PBEsol+D3 calculations in GPAW 26.7.0 supply the ionisation energy, minimum direct gap and electron affinity for the 14 films that contain phosphorus of this table. All structures come from an earlier relaxation with PBEsol.

```
crystal             crystal structure                    film  ionisation energy (eV)  minimum direct gap (eV)  electron affinity (eV)
Cd2PI(11-20)                     P3m1                   4.3 Å                   5.691                      2.6                    3.44
Ga5As3P2(010)                      Cm                   3.9 Å                   5.383                      1.8                    3.74
Ga2InP3(11-20)                   P3m1                   3.9 Å                   5.571                      2.0                    3.77
Al2PN(11-20)                     P3m1                   6.9 Å                   5.306                      1.5                    3.82
In3SbAsP(010)                      Cm                   8.7 Å                   4.907                      1.0                    3.93
Ga3SbAsP(11-20)                  P3m1                   8.1 Å                   4.814                      1.3                    3.94
Al4As3P(10-10)                      –  14 Å, P at the surface                   5.502                      1.6                    3.99
AlGaAsP(010)                   Pmc2_1                   6.8 Å                   5.184                      1.3                    4.04
Al2BAs2P(010)                       –  11 Å, P at the surface                   4.695                      0.8                    4.12
AlGaPN(11-20)                    P3m1                   5.3 Å                   5.436                      1.3                    4.41
Al3Sb2P(100)                     Imm2                  10.5 Å                   5.141                      0.8                    4.54
AlGa2In3As3P3(010)                 Cm                   6.1 Å                   5.209                      0.5                    4.78
Ga3AsP2(100)                     Imm2                   5.8 Å                   5.247                      0.8                    4.96
BP(110)                   zinc blende                   9.6 Å                   5.571                      1.4                    5.18
```

In most cases, a crystal with a higher ionisation energy also has a larger minimum direct gap. One exception is AlGa2In3As3P3(010). It has a higher ionisation energy than Ga3SbAsP(11-20), 5.209 eV against 4.814 eV, but a smaller minimum direct gap, 0.5 eV against 1.3 eV. A further exception: BP(110) has a higher ionisation energy than Ga5As3P2(010) (5.571 eV against 5.383 eV), while the minimum direct gap of BP(110) (1.4 eV) is smaller than that of Ga5As3P2(010) (1.8 eV). The minimum direct gap ranges from 0.5 eV for AlGa2In3As3P3(010) to 2.6 eV for Cd2PI(11-20).